### Calculated band gaps of crystals that contain strontium

Calculations with LDA in PySCF 2.15.1 gave the band gaps shown here. The table contains 14 crystals that contain strontium. A prior relaxation with PBEsol provided the structures for these calculations. Unlike the other columns, the mean atomic mass is fixed by the formula.

| crystal | structure | band gap (eV) | mean atomic mass (u) |
|---|---|---|---|
| SrPbTe2 | P4/mmm | 0.8 | 138 |
| Sr3PbTe4 | Pm-3m | 1.0 | 123 |
| SrZn2Sb2 | P-3m1 | 0.0 | 92 |
| Sr3Ca | Cu3Au type | 0.0 | 76 |
| Sr4Se3O | Pm-3m | 2.1 | 75 |
| Sr2SeO | P4/mmm | 2.1 | 68 |
| SrCa3Se4 | Pm-3m | 2.0 | 65 |
| SrS | rock salt | 2.6 | 60 |
| Sr4SeO3 | Pm-3m | 2.6 | 60 |
| SrSnO3 | R-3c | 1.7 | 51 |
| SrNbO3 | cubic perovskite | 0.0 | 46 |
| SrF2 | fluorite | 6.6 | 42 |
| SrHF | half-Heusler | 4.4 | 36 |
| SrLi2SiO4 | P3_121 | 4.7 | 24 |

In most cases, the crystal with the higher mean atomic mass has the smaller band gap. Some pairs break this pattern. Against the trend, the band gap of Sr4Se3O is larger than that of SrNbO3, at 2.1 eV against 0.0 eV. This holds although the mean atomic mass of Sr4Se3O is higher, at 75 u against 46 u.